For this table I ran the unnamed code with r2SCAN on 13 point defects in crystals that contain zinc and took their change in volume per atom, maximum atomic spin moment and distance to the site's neighbours from the output.

| crystal | crystal structure | defect | change in volume (%) | max. spin moment of an atom (μB) | mean distance to neighbours (Å) |
|---|---|---|---|---|---|
| Sr2ZnMoO6 | I4/m | Ta-doped, cell of 40 atoms | 0.32 | 0.1 | 1.9767 |
| Zn3Al2Se6 | R3 | Sn-doped, cell of 44 atoms | 1.25 | 0.2 | 2.7129 |
| MgZn5O6 | Cm | Ag-doped, cell of 36 atoms | 1.61 | 0.3 | 2.2150 |
| MgZnO2 | Pmc2_1 | Ag-doped, cell of 32 atoms | 1.80 | 0.3 | 2.2059 |
| ZnMoO4 | P2/c | Ag-doped, cell of 24 atoms | 3.75 | 0.5 | 2.2181 |
| CaZnO2 | P3m1 | Cu-doped, cell of 48 atoms | -1.81 | 0.6 | 2.0239 |
| ZrZnF6 | Fm-3m | 4.17% O | 0.39 | 0.8 | 2.0168 |
| ZnO | wurtzite | Pd-doped, cell of 36 atoms | 1.37 | 1.1 | 2.1553 |
| ZnTe | zinc blende | Zr-doped, cell of 32 atoms | 2.02 | 1.2 | 2.8432 |
| Zn2CdO3 | Cmc2_1 | Ni-doped, cell of 24 atoms | -0.20 | 1.6 | 1.9736 |
| ZnGa2O4 | spinel | Ni-doped, cell of 28 atoms | -0.09 | 1.6 | 1.9627 |
| ZnS | zinc blende | 12.5% Rh | 0.89 | 1.7 | 2.3767 |
| ZnSe | wurtzite | Mn-doped, cell of 36 atoms | 0.63 | 4.4 | 2.5190 |

The spread in distance to the site's neighbours is set by Zr-doped ZnTe, at 2.8432 Å, and Ni-doped ZnGa2O4, at 1.9627 Å. Where the change in volume per atom is larger, the distance to the site's neighbours is mostly larger as well. I'd point out Ag-doped MgZnO2 and Mn-doped ZnSe as a counterexample. Ag-doped MgZnO2 has a change in volume per atom of 1.80 % and Mn-doped ZnSe one of 0.63 %, while their distances to the site's neighbours are 2.2059 Å and 2.5190 Å, so the distance to the site's neighbours of Ag-doped MgZnO2 is smaller. The same happens with Ag-doped ZnMoO4 and Sn-doped Zn3Al2Se6. The change in volume per atom is 3.75 % for Ag-doped ZnMoO4 and 1.25 % for Sn-doped Zn3Al2Se6, so the change in volume per atom of Ag-doped ZnMoO4 is larger, and still the distance to the site's neighbours of Ag-doped ZnMoO4 (2.2181 Å) is smaller than that of Sn-doped Zn3Al2Se6 (2.7129 Å). Split by whether they contain oxygen, the crystals give mean distances to the site's neighbours of 2.0914 Å (those 8) and 2.4937 Å (the rest).